Below are calculated values for 6 crystals of space group Pm. The table gives the band gaps, computed with B3PW91 in PySCF 2.15.1. Before these calculations, the structures had been relaxed with PBEsol. Unlike the other columns, the mean atomic mass was not calculated. It is taken from the formula.

| crystal | band gap (eV) | mean atomic mass (u) |
|---|---|---|
| Si7Sn | 0.986 | 39.41 |
| Cd3HgSeS3 | 1.605 | 89.12 |
| Cd4Te2SeS | 1.233 | 101.98 |
| Sn4TeSeS2 | 1.180 | 93.19 |
| Pb4Te3S | 1.243 | 155.46 |
| AlGa3As3P | 2.083 | 61.49 |

AlGa3As3P has the largest band gap in the table, 2.083 eV. Si7Sn has the smallest, 0.986 eV. No clear link between the band gap and the mean atomic mass appears in these results. The 3 crystals that contain tellurium have a mean band gap of 1.219 eV. The others have a mean of 1.558 eV. With almost equal band gaps (1.233 eV and 1.243 eV), Cd4Te2SeS and Pb4Te3S still differ clearly in mean atomic mass: 101.98 u against 155.46 u.